The following 17 point defects in crystals that contain arsenic are listed with their change in volume per atom and distance to the site's neighbours, as calculated with PBEsol in the program VASP 6.6.1.

| crystal | crystal structure | defect | change in volume (%) | mean distance to neighbours (Å) |
|---|---|---|---|---|
| B4AsPN2 | P1 | 12.5% C | 0.58 | 1.55 |
| Sr2CuAsO6 | Fm-3m | In-doped, cell of 40 atoms | 3.13 | 2.06 |
| ZnSiBiAs | R3m | P-doped, cell of 28 atoms | −0.82 | 2.32 |
| Cu3AsSe4 | I-42m | Mn-doped, cell of 32 atoms | 0.96 | 2.37 |
| AlGaInAs3 | P3m1 | 11.1% Si | 0.35 | 2.45 |
| Al5GaSbAs3P2 | Cm | 20% Zn | −1.35 | 2.51 |
| Ga4AsP3 | R3m | Sn-doped, cell of 32 atoms | 2.35 | 2.55 |
| Na2Mn2AsP | P4mm | Sb-doped, cell of 24 atoms | 4.61 | 2.57 |
| Ga5InAs3P3 | Pm | Sn-doped, cell of 24 atoms | 3.07 | 2.57 |
| Ga4Sb3As | I-42m | Se-doped, cell of 32 atoms | 1.24 | 2.58 |
| NaZn4As3 | R-3m | 6.25% Li | −0.61 | 2.60 |
| GaIn3Sb2As2 | P3m1 | Ge-doped, cell of 32 atoms | 0.33 | 2.62 |
| In6SbAs5 | P3m1 | 16.7% Cd | −0.74 | 2.64 |
| In3Sb2As | Imm2 | 10% S, −0.75% biaxial strain in the (100) plane | −0.62 | 2.67 |
| In3AsP2 | Pmm2 | Sb-doped, cell of 24 atoms | 1.89 | 2.76 |
| In2AsP | P-4m2 | Te-doped, cell of 32 atoms | 3.20 | 2.88 |
| Al4Sb3As | I-42m | 25% Pb | 8.65 | 2.94 |

Of the crystals in the table, Al4Sb3As with 25% Pb has the largest distance to the site's neighbours at 2.94 Å, and B4AsPN2 with 12.5% C has the smallest, at 1.55 Å. Knowing the change in volume per atom of a crystal in this table says little about its distance to the site's neighbours.